For 9 crystals of four elements, the effective electron mass and volume per atom listed here come from calculations with LDA+U, carried out in VASP. It is worth keeping in mind that such calculations do not reveal whether every one of these crystals can be synthesised. Some are known only as theoretical structures.

| crystal | structure | electron mass (mₑ) | volume per atom (Å³) |
|---|---|---|---|
| BaSrTi2O6 | P4/mmm | 0.59 | 12.1 |
| CaTaSbO6 | F-43m | 0.38 | 13.1 |
| LaCo3B4O12 | R32 | 2.34 | 8.9 |
| ScVPb2O6 | Amm2 | 1.64 | 12.9 |
| TaPbSbO6 | F-43m | 0.36 | 13.4 |
| HfCdMoO6 | P312 | 1.28 | 12.3 |
| SrTaSbO6 | F-43m | 0.38 | 13.3 |
| CdMoSiO6 | P312 | 1.16 | 10.9 |
| BaSn2PbO6 | P4/mmm | 0.24 | 13.5 |

The largest volume per atom in the table belongs to BaSn2PbO6, at 13.5 Å³, while LaCo3B4O12 sits at the other end with 8.9 Å³. There is a general trend linking the two properties. Crystals whose effective electron mass is larger mostly have a volume per atom that is smaller. The trend does not always hold. ScVPb2O6 has a larger effective electron mass than BaSrTi2O6 (1.64 mₑ against 0.59 mₑ), yet its volume per atom is larger: 12.9 Å³ compared with 12.1 Å³.